## Point defects in crystals that contain germanium, calculated density of states near the Fermi level, distance to the site's neighbours and change in volume per atom

The density of states near the Fermi level, distance to the site's neighbours and change in volume per atom of 8 point defects in crystals that contain germanium were calculated with rev-vdW-DF2, using Quantum ESPRESSO, and are given in the table.

| crystal | crystal structure | defect | DOS within 0.4 eV of the Fermi level (states/eV per atom) | mean distance to neighbours (Å) | change in volume (%) |
|---|---|---|---|---|---|
| Sc2GeTe4 | R3m | 25% P | 0.29 | 2.479 | -9.66 |
| Si3Ge5Sn3C | P3m1 | 6.67% Al | 0.10 | 2.504 | 0.43 |
| GeSe2 | CdI2 type | Sb-doped, cell of 27 atoms | 0.32 | 2.717 | 2.10 |
| GeSnSe4 | P2/m | Sb-doped, cell of 24 atoms | 0.33 | 2.737 | 4.47 |
| ScGe2BiTe5 | R3m | 25% Al | 0.31 | 2.753 | -1.29 |
| InGe2SbTe5 | P3m1 | 5% Bi | 0.35 | 2.873 | -0.30 |
| Ti2Ge2Te5 | P-3m1 | 12.5% Al | 0.69 | 3.023 | -0.16 |
| GaGe2BiTe5 | P3m1 | 5% Br | 0.37 | 3.201 | 0.63 |

Crystals with a larger distance to the site's neighbours mostly have a higher density of states near the Fermi level, with some exceptions. Compare Si3Ge5Sn3C with 6.67% Al and Sc2GeTe4 with 25% P. Si3Ge5Sn3C with 6.67% Al has a larger distance to the site's neighbours (2.504 Å vs 2.479 Å), but its density of states near the Fermi level is lower: 0.10 states/eV per atom vs 0.29 states/eV per atom.

For the 5 crystals that contain tellurium, mean density of states near the Fermi level is 0.40 states/eV per atom. For all others it is 0.25 states/eV per atom. Density of states near the Fermi level spans from 0.10 states/eV per atom for Si3Ge5Sn3C with 6.67% Al to 0.69 states/eV per atom for Ti2Ge2Te5 with 12.5% Al.